Table of volume per atom and Fermi velocity for crystals of three elements

For each of 8 crystals of three elements, the table gives volume per atom and Fermi velocity. Values are results of rSCAN calculations carried out with GPAW 26.7.0.

| crystal | structure | volume per atom (Å³) | mean Fermi velocity (×10⁵ m/s) |
|---|---|---|---|
| LiIn2Rh | Heusler | 16.958 | 9.5 |
| ZnAlPt | half-Heusler | 17.100 | 10.3 |
| TaWMo2 | Heusler | 16.149 | 7.3 |
| LiPd2Ge | Heusler | 13.706 | 7.6 |
| Mg2AuGe | F-43m | 18.653 | 8.4 |
| LiPd2Si | Heusler | 12.980 | 8.1 |
| NiReP | half-Heusler | 13.659 | 2.2 |
| V2GeC | R3m | 11.698 | 2.9 |

In this table the volume per atom is largest for Mg2AuGe and smallest for V2GeC, with values of 18.653 Å³ and 11.698 Å³. There is a tendency for the volume per atom to be larger in crystals whose Fermi velocity is higher, with some exceptions. LiPd2Si and TaWMo2 do not follow this tendency. LiPd2Si has the higher Fermi velocity (8.1 ×10⁵ m/s against 7.3 ×10⁵ m/s), but its volume per atom (12.980 Å³) is smaller than that of TaWMo2 (16.149 Å³).